**The formation energy and lattice parameter a of crystals of space group Fm-3m that contain sulfur from calculations**

For 9 crystals of space group Fm-3m that contain sulfur, we compute the formation energy and lattice parameter a with PBE, using Quantum ESPRESSO, and collect the results in the table below.

```
crystal    formation energy (eV/atom)   a (Å)
Cs6TeSF2                      −1.6294  11.635
Ba3WS6                        −1.2463  10.562
Ba2TaBiS6                     −1.1989  10.264
WPb3S6                        −0.0890  10.176
Ca6Ge2SO                      −1.2539   9.973
Cd3WS6                         0.1507   9.845
Ca2SbPS6                      −0.5553   9.638
Sr2CuWS6                      −0.8317   9.537
Zn3WS6                         0.2461   9.496
```

The formation energy and the lattice parameter a mostly move in opposite directions: a higher formation energy usually comes with a smaller lattice parameter a. The trend breaks for Ba2TaBiS6 and Ca6Ge2SO. Although the formation energy of Ba2TaBiS6 is higher (−1.1989 eV/atom, compared with −1.2539 eV/atom for Ca6Ge2SO), the lattice parameter a of Ba2TaBiS6 is larger (10.264 Å, compared with 9.973 Å). Of all the crystals here, Cs6TeSF2 shows the largest lattice parameter a, at 11.635 Å, while Zn3WS6 shows the smallest lattice parameter a, at 9.496 Å. These calculations cannot tell whether every crystal here can actually be made. Some exist only on paper.